# Crystals of space group R-3m that contain platinum: mean nearest-neighbour distance and density

The following table contains calculated values: the mean nearest-neighbour distance and density of 11 crystals of space group R-3m that contain platinum, obtained with PBEsol in VASP.

```
crystal     mean nearest-neighbour distance (Å)  density (g/cm³)
CaPt4O8                                   2.081              8.4
Co3PtSiS2                                 2.256              8.4
Co3PtGeS2                                 2.260              9.0
Co3PtSnS2                                 2.267              9.1
RbKPt2O3                                  2.294              4.4
CoPtMo2Si2                                2.412              8.8
NiCu2Pt                                   2.504             12.9
CoCuPt2                                   2.613             16.1
ZnPt                                      2.637             15.1
Pd2PtSn4                                  2.701             10.0
PtIr                                      2.732             22.1
```

In general, a higher density goes together with a larger mean nearest-neighbour distance. Compare Co3PtGeS2 with RbKPt2O3. The density is higher for Co3PtGeS2 (9.0 g/cm³, against 4.4 g/cm³), while the mean nearest-neighbour distance of Co3PtGeS2 is smaller (2.260 Å, against 2.294 Å). The mean nearest-neighbour distance ranges from 2.081 Å for CaPt4O8 to 2.732 Å for PtIr. Along Co3PtSiS2 2.256 Å, Co3PtGeS2 2.260 Å, Co3PtSnS2 2.267 Å, where one element descends its group, the mean nearest-neighbour distance rises steadily.